For 9 crystals that contain phosphorus, minimum direct gaps were calculated with GPAW at the rSCAN level, and the results are collected below. These results rest on structures relaxed earlier with PBEsol. As for the mean atomic mass, it is given by the formula rather than computed.

| crystal | structure | mean atomic mass (u) | minimum direct gap (eV) |
|---|---|---|---|
| GaIn2As2P | Cm | 80.0 | 0.61 |
| GaIn3SbP3 | Pmm2 | 78.6 | 0.23 |
| AlGaTlP3 | Imm2 | 65.7 | 1.30 |
| Ga2AsP | C2/m | 61.3 | 0.96 |
| Ga2AsP | Pmn2_1 | 61.3 | 1.64 |
| GaP | zinc blende | 50.3 | 2.46 |
| BP | wurtzite | 20.9 | 2.89 |
| BP | zinc blende | 20.9 | 3.60 |
| Li4PCl | R-3m | 15.7 | 1.09 |

The largest minimum direct gap in the table belongs to BP (zinc blende), at 3.60 eV, and the smallest to GaIn3SbP3, at 0.23 eV. Looking across the table, mean atomic mass tends to fall as minimum direct gap rises, although the trend is not strict.

Against this trend, GaP has a larger minimum direct gap than Li4PCl (2.46 eV and 1.09 eV), but its mean atomic mass of 50.3 u is higher than the 15.7 u of Li4PCl. Taking the 6 crystals that contain gallium separately, their mean minimum direct gap is 1.20 eV, and that of the others 2.53 eV.